The elastic constant C11, minimum direct gap, minimum optical phonon frequency and effective electron mass of 7 crystals of space group P3m1 that contain phosphorus follow. They were calculated with the unnamed code, using PBE.

| crystal | C11 (GPa) | minimum direct gap (eV) | min. optical phonon at Γ (cm⁻¹) | electron mass (mₑ) |
|---|---|---|---|---|
| ScAlP2 | 100 | 1.80 | 74.81 | 0.9 |
| B2PN | 442 | 0.91 | 274.95 | 0.4 |
| Al3As2P | 136 | 2.03 | 68.35 | 0.3 |
| GaBP2 | 204 | 0.95 | 119.97 | 0.3 |
| AlBPN | 360 | 1.29 | 184.06 | 0.3 |
| YAlP2 | 84 | 1.65 | 59.97 | 0.2 |
| Al2InSbP2 | 111 | 0.43 | 46.84 | 0.1 |

Of all entries, B2PN has the highest elastic constant C11: 442 GPa. At the other end is YAlP2, with 84 GPa. As a rule, the elastic constant C11 is higher where the minimum optical phonon frequency is higher. The rule is not strict. Not every pair fits. For ScAlP2 the minimum optical phonon frequency is 74.81 cm⁻¹ and the elastic constant C11 is 100 GPa. For Al3As2P they are 68.35 cm⁻¹ and 136 GPa. The elastic constant C11 of ScAlP2 is lower, although its minimum optical phonon frequency is higher.